## Results for sheets that contain indium: mean nearest-neighbour distance and band gap

The values below are mean nearest-neighbour distance and band gap of 20 sheets that contain indium, computed with PBEsol as implemented in CP2K 2026.2.

```
crystal        mean nearest-neighbour distance (Å)  band gap (eV)
GaInS2                                        2.44           1.95
Al5InTe3Se3                                   2.55           1.75
GaInSe2                                       2.57           1.54
Ga2In6TeSe6S                                  2.57           1.52
GaIn3Se3S                                     2.54           1.49
AlIn5Te3Se3                                   2.67           1.36
NbInBr2N2                                     2.27           1.27
AlInTeSe                                      2.58           1.27
InSbSe3                                       2.77           0.68
In2Sb2TeSe5                                   2.79           0.60
InSb3Te2Se4                                   2.87           0.55
InSbTe2Se                                     2.90           0.50
InBiTe2S                                      2.89           0.49
InSbTe2S                                      2.86           0.44
ScInSb6Te4Se8                                 2.83           0.41
InSbTe3                                       2.98           0.24
ScInTe2S                                      2.76           0.19
In6Te6Se2S                                    2.82           0.00
InAsTe2S                                      2.77           0.00
GaInTe2S                                      2.74           0.00
```

For the 15 crystals that contain tellurium, the mean band gap comes to 0.62 eV. The remaining crystals average 1.39 eV. Where the mean nearest-neighbour distance is larger, the band gap is usually smaller. Against this tendency, InSb3Te2Se4 combines a larger mean nearest-neighbour distance than GaInTe2S (2.87 Å against 2.74 Å) with a band gap that is larger (0.55 eV against 0.00 eV). Another counterexample is found in InSbTe2Se and InAsTe2S. With 2.90 Å, InSbTe2Se has a larger mean nearest-neighbour distance than InAsTe2S with 2.77 Å, while its band gap (0.50 eV) is larger than that of InAsTe2S (0.00 eV).